# Table of density and mean nearest-neighbour distance for crystals of space group Fmm2

For 18 crystals of space group Fmm2, the density and mean nearest-neighbour distance were calculated with PET-MAD-S 1.6 in UPET. The results follow. The mean atomic mass is not a computed result. It follows from the chemical formula. Not all of these crystals need be attainable in practice. Calculations of this type cannot decide that, and some exist only on paper.

```
crystal	density (g/cm³)	mean nearest-neighbour distance (Å)	mean atomic mass (u)
W3Si5Ge	10.4	2.5934	84.95
TiAlW	9.0	2.6782	86.23
TaNb7N8	9.0	2.2273	58.96
Al3Cu2Ir	8.1	2.4196	66.71
Au2HgSnTe2S2	7.5	2.5642	129.07
Ba3Ti2O7	6.0	2.1211	51.64
CuAg2AsSe4	5.7	2.4675	83.76
Cs2Au2I5Br	5.6	2.9261	137.42
TiAg4Se2S2	5.5	2.4557	77.93
Ag2GePbS4	5.4	2.3876	77.98
Si3Pb	4.7	2.4340	72.86
Al2GaBN4	4.2	1.7407	23.82
Cd3Br3ClF2	4.1	2.3951	72.27
Al2Ga2P3N	3.6	2.1137	37.54
Si3Sn	3.4	2.4200	50.74
Si3Ge	3.0	2.3642	39.22
Rb3NaH4	2.5	2.5873	35.43
Si3GeO8	2.2	1.6121	23.74
```

Where the density is higher, the mean atomic mass is mostly higher too. TaNb7N8 and Cs2Au2I5Br depart from this. TaNb7N8 has the higher density (9.0 g/cm³ against 5.6 g/cm³), yet its mean atomic mass is lower (58.96 u against 137.42 u). The volume per atom of Cs2Au2I5Br is 40.45 Å³, that of TaNb7N8 is 10.93 Å³. Since density is mean atomic mass over volume per atom, the larger volume makes Cs2Au2I5Br less dense than TaNb7N8, despite its heavier atoms. A further exception is Al3Cu2Ir, which has a higher density than Ag2GePbS4 (8.1 g/cm³ against 5.4 g/cm³), yet its mean atomic mass is lower: 66.71 u against 77.98 u. Density is the mean atomic mass over the volume per atom. The atoms of Ag2GePbS4 are heavier, but its volume per atom, 24.12 Å³, exceeds that of Al3Cu2Ir, 13.70 Å³, by enough to make Ag2GePbS4 the less dense crystal. At the two ends of the range in density stand W3Si5Ge, with 10.4 g/cm³, and Si3GeO8, with 2.2 g/cm³.